# Density of states near the Fermi level and work function of films with (010) faces

Below are 14 films with (010) faces with their density of states near the Fermi level and work function. The values come from calculations with PBEsol, run in the unnamed code.

```
crystal          crystal structure                    film  DOS within 0.2 eV of the Fermi level (states/eV per atom)  work function (eV)
PtIrSiGe(010)               Pmc2_1                   6.1 Å                                                      0.311               4.899
Al5Cu4Ag(010)                   Cm                   6.1 Å                                                      0.319               4.706
Cu2GeTe3(010)                 Imm2                   6.3 Å                                                      0.363               4.756
AuSn2Sb2(010)                 Aea2                  19.7 Å                                                      0.383               4.236
CoTe2(010)                    Pnnm                  12.4 Å                                                      0.462               4.773
Li2Ga(010)                    Cmcm                   4.7 Å                                                      0.514               3.291
NiSn(010)                     Pnma                   9.5 Å                                                      0.526               4.602
HfPtGe2(010)                Pmn2_1                  11.5 Å                                                      0.534               3.893
BaSrRh4Ge4(010)               C2/m                   8.4 Å                                                      0.539               3.901
TaW6(010)                     Fmmm                  11.2 Å                                                      0.670               4.855
Ti2PdSi2Ge(010)                  –  9 Å, Pd at the surface                                                      0.696               4.311
Ti2SiGe(010)                     –  7 Å, Ge at the surface                                                      0.742               4.053
CoGe(010)                     C2/m                   9.3 Å                                                      0.842               4.912
WMo(010)                      Pmm2                   6.7 Å                                                      0.862               4.877
```

- In this table, the density of states near the Fermi level does not follow the work function in any clear way.
- The work function ranges from 3.291 eV for Li2Ga(010) to 4.912 eV for CoGe(010).
- The work function of PtIrSiGe(010) is 4.899 eV, that of CoGe(010) is 4.912 eV. These are almost equal. The density of states near the Fermi level, however, is 0.311 states/eV per atom for PtIrSiGe(010) and 0.842 states/eV per atom for CoGe(010).